# Crystals of space group C2/m: Poisson's ratio, maximum zone-centre phonon frequency without LO shift, shear modulus and formation energy

Here, 19 crystals of space group C2/m are listed with their Poisson's ratio, maximum zone-centre phonon frequency without LO shift, shear modulus and formation energy. Each value was computed with SevenNet-0 in SevenNet 0.13.0.

\begin{tabular}{lrrrr}
\hline
crystal & Poisson's ratio & max. phonon at Γ, no LO shift (cm⁻¹) & shear modulus (GPa) & formation energy (eV/atom) \\
\hline
TiCu & 0.412 & 253.7 & 21.55 & -0.0766 \\
Fe2CoNi3Pd2 & 0.314 & 258.8 & 51.26 & 0.0360 \\
Fe3CoNi2 & 0.342 & 267.0 & 48.77 & -0.0463 \\
KSrFe4As4 & 0.298 & 272.1 & 25.92 & -0.4451 \\
Al5Co2Rh3 & 0.389 & 304.5 & 42.52 & -0.9071 \\
MoP2 & 0.382 & 349.6 & 44.91 & -0.6009 \\
Co2NiRuSi8 & 0.453 & 349.9 & 14.44 & -0.4389 \\
Al3CoIr2 & 0.428 & 369.7 & 30.03 & -0.8488 \\
Bi4PIO4 & 0.264 & 416.7 & 28.83 & -0.8653 \\
MgZn2SnO4 & 0.350 & 459.4 & 29.36 & -1.4811 \\
In3Ag5O4 & 0.411 & 462.6 & 8.67 & -0.3890 \\
Mg5Cd2O7 & 0.301 & 548.0 & 65.74 & -2.1782 \\
Mg5HgO6 & 0.331 & 583.2 & 57.21 & -2.2458 \\
Ti6CN5 & 0.270 & 592.1 & 152.75 & -1.6676 \\
Mg2TaN3 & 0.304 & 628.6 & 81.00 & -1.1546 \\
LaLuCu2O4 & 0.389 & 673.1 & 24.73 & -2.4018 \\
Sc2AlCu3O6 & 0.338 & 680.5 & 50.29 & -2.2899 \\
Sr4GeSnO8 & 0.282 & 701.8 & 54.81 & -2.4345 \\
Ba2SiN2Cl2 & 0.327 & 1037.6 & 10.48 & -1.4001 \\
\hline
\end{tabular}

- In most cases, a higher maximum zone-centre phonon frequency without LO shift goes with a lower formation energy.
- One exception can be seen when In3Ag5O4 is compared with Al5Co2Rh3. In3Ag5O4 has the higher maximum zone-centre phonon frequency without LO shift, 462.6 cm⁻¹ against 304.5 cm⁻¹. But its formation energy is higher, −0.3890 eV/atom against −0.9071 eV/atom.
- Compare MgZn2SnO4 and In3Ag5O4. Their maximum zone-centre phonon frequency without LO shift is almost the same, 459.4 cm⁻¹ and 462.6 cm⁻¹. Their formation energy is not, with −1.4811 eV/atom for MgZn2SnO4 and −0.3890 eV/atom for In3Ag5O4.